All values in the table were calculated with PBEsol in the unnamed plane-wave code and give the change in volume per atom, distance to the site's neighbours and maximum atomic spin moment of 10 tin-doped crystals.

| crystal | crystal structure | defect | change in volume (%) | mean distance to neighbours (Å) | max. spin moment of an atom (μB) |
|---|---|---|---|---|---|
| Na3InP2O8 | C2/m | Sn-doped, cell of 56 atoms | 3.2 | 1.94 | 0.531 |
| Li2PNO2 | Cmc2_1 | Sn-doped, cell of 36 atoms | 5.6 | 1.97 | 0.186 |
| LaCoO3 | R-3c | Sn-doped, cell of 40 atoms | 4.4 | 2.04 | 1.878 |
| Al2NiO4 | spinel | Sn-doped, cell of 56 atoms | 2.0 | 2.06 | 1.506 |
| AlBO3 | R-3c | Sn-doped, cell of 40 atoms | 5.5 | 2.19 | 0.202 |
| Al4CoNi3 | Im-3m | Sn-doped, cell of 32 atoms | 1.9 | 2.55 | 0.403 |
| MnCuSb | half-Heusler | Sn-doped, cell of 24 atoms | −0.2 | 2.59 | 3.804 |
| TaAlCo2 | Heusler | Sn-doped, cell of 32 atoms | 1.4 | 2.62 | 1.004 |
| MnPt3 | Cu3Au type | Sn-doped, cell of 32 atoms | 1.2 | 2.78 | 3.802 |
| FeBi2 | I4/mcm | Sn-doped, cell of 24 atoms | −0.7 | 3.31 | 2.467 |

A larger change in volume per atom mostly goes with a smaller maximum atomic spin moment. Sn-doped LaCoO3 runs against this tendency: its change in volume per atom is larger than that of Sn-doped Al4CoNi3 (4.4 % vs. 1.9 %), but its maximum atomic spin moment is larger (1.878 μB vs. 0.403 μB).